### Crystals of space group Cm that contain oxygen: band gaps

The table lists the band gaps of 9 crystals of space group Cm that contain oxygen. The values were calculated with PBE in Quantum ESPRESSO 7.5. Before the calculations, all structures were relaxed with PBEsol. The mean atomic mass is not a calculated result. It follows from the chemical formula. Calculations of this kind do not show whether all of these crystals can be made. Some of them exist only on paper.

```
crystal	band gap (eV)	mean atomic mass (u)
HfTiN2O	1.561	54.07
Al2SiGeO7	3.595	24.24
Mg2SiGeO6	3.510	24.53
Sc2InBiO6	2.459	50.97
In2SiGeO7	2.570	40.21
AlIn3O6	1.227	46.74
TaInBiSbO8	2.184	62.88
TiSiAs2O	0.000	48.36
Sc2SiGeO7	4.598	27.51
```

Among these crystals, the band gap is largest for Sc2SiGeO7 and smallest for TiSiAs2O. The values are 4.598 eV and 0.000 eV. The table shows a tendency. The larger the band gap, the lower the mean atomic mass, in most cases. The tendency does not hold for TaInBiSbO8 and TiSiAs2O. The band gap of TaInBiSbO8 is larger: 2.184 eV against 0.000 eV. But its mean atomic mass is higher: 62.88 u against 48.36 u.